### Crystals of the WC type, calculated lattice parameter a and density

11 crystals of the WC type. Columns: lattice parameter a and density. Values calculated with SevenNet-l3i5, run in SevenNet. The mean atomic mass needs no calculation and is given from the formula.

```
crystal  mean atomic mass (u)   a (Å)  density (g/cm³)
CrC                        32  2.7066            6.383
GaP                        50  3.5179            4.840
LiPd                       57  2.8058            6.609
MnNi                       57  2.4676            8.709
MoP                        63  3.2486            7.219
AlRu                       64  2.9031            7.439
AlRh                       65  2.9673            7.425
AlAg                       67  2.9989            6.619
CoRh                       81  2.6502           10.704
SnTe                      123  4.3114            6.229
CoIr                      126  2.6740           16.411
```

Crystals with a higher density mostly have a smaller lattice parameter a. Counterexample: density of MoP is higher than that of CrC (7.219 g/cm³, 6.383 g/cm³), yet the lattice parameter a of MoP is larger (3.2486 Å, 2.7066 Å). SnTe has the largest lattice parameter a in the table, 4.3114 Å. MnNi has the smallest, 2.4676 Å.